Computed ionisation energy, band gap and electron affinity for films with (100) faces that contain phosphorus

This memo covers 9 films with (100) faces that contain phosphorus. Their ionisation energy, band gap and electron affinity come from r2SCAN calculations run in the unnamed plane-wave code and are given in the table that follows. The structures used here were first relaxed with PBEsol. The tabulated values were then calculated on those fixed structures.

```json
[
  {"crystal": "PaSbP(100)", "crystal structure": "–", "film": "9 Å, P at the surface", "ionisation energy (eV)": 4.44, "band gap (eV)": 0.2, "electron affinity (eV)": 4.242},
  {"crystal": "ZnBeGeSnP4(100)", "crystal structure": "I-4", "film": "13.5 Å", "ionisation energy (eV)": 5.14, "band gap (eV)": 0.2, "electron affinity (eV)": 4.925},
  {"crystal": "Zr4P4C(100)", "crystal structure": "I4/mmm", "film": "4.6 Å", "ionisation energy (eV)": 4.32, "band gap (eV)": 0.7, "electron affinity (eV)": 3.631},
  {"crystal": "Ga5SbAs2P2(100)", "crystal structure": "Imm2", "film": "8.0 Å", "ionisation energy (eV)": 4.87, "band gap (eV)": 0.9, "electron affinity (eV)": 4.010},
  {"crystal": "AlIn2SbP2(100)", "crystal structure": "Imm2", "film": "10.5 Å", "ionisation energy (eV)": 5.13, "band gap (eV)": 0.9, "electron affinity (eV)": 4.185},
  {"crystal": "AlB2PN2(100)", "crystal structure": "Imm2", "film": "5.1 Å", "ionisation energy (eV)": 5.39, "band gap (eV)": 1.0, "electron affinity (eV)": 4.399},
  {"crystal": "In5Sb2P3(100)", "crystal structure": "I-4m2", "film": "4.3 Å", "ionisation energy (eV)": 4.95, "band gap (eV)": 1.3, "electron affinity (eV)": 3.650},
  {"crystal": "Al5As2P3(100)", "crystal structure": "Imm2", "film": "3.9 Å", "ionisation energy (eV)": 6.14, "band gap (eV)": 2.5, "electron affinity (eV)": 3.657},
  {"crystal": "Li3PS4(100)", "crystal structure": "I-42m", "film": "11.1 Å", "ionisation energy (eV)": 5.96, "band gap (eV)": 2.6, "electron affinity (eV)": 3.334}
]
```

- The table shows a positive tendency between ionisation energy and band gap. A higher ionisation energy mostly comes with a larger band gap.
- A counterexample: ZnBeGeSnP4(100) (ionisation energy 5.14 eV, band gap 0.2 eV) and Ga5SbAs2P2(100) (ionisation energy 4.87 eV, band gap 0.9 eV). The ionisation energy of ZnBeGeSnP4(100) is higher, yet its band gap is smaller.
- The ionisation energy spans a range from 4.32 eV for Zr4P4C(100) up to 6.14 eV for Al5As2P3(100).